For this report I calculated the band gaps of 8 crystals of space group R3 with GLLB-SC, using GPAW, and the results are collected in the table. All structures were taken from an earlier relaxation with PBEsol. The mean atomic mass follows from the formula of each crystal and was not obtained from the calculations.

```
crystal,band gap (eV),mean atomic mass (u)
Al5BN6,6.6,19.15
AlGa3O6,5.7,33.21
Al2GaInO6,5.5,33.45
Zr3Ge3N8,3.8,43.12
AlGa2InS6,2.1,47.36
Hf3Ge3N8,2.6,61.82
Al2Te3,1.7,87.35
ZrCdAu6Se6,1.2,132.81
```

I found the largest band gap for Al5BN6, at 6.6 eV, while the smallest belongs to ZrCdAu6Se6, at 1.2 eV. Crystals with a larger band gap mostly have a lower mean atomic mass, though this is a tendency and not a strict rule. An example that breaks the pattern is Hf3Ge3N8 compared with AlGa2InS6. Its band gap (2.6 eV) is larger than that of AlGa2InS6 (2.1 eV), and still its mean atomic mass (61.82 u) is higher than the 47.36 u of AlGa2InS6. If I only take the 5 crystals that contain aluminium, the mean band gap is 4.3 eV. The other crystals give a mean of 2.5 eV.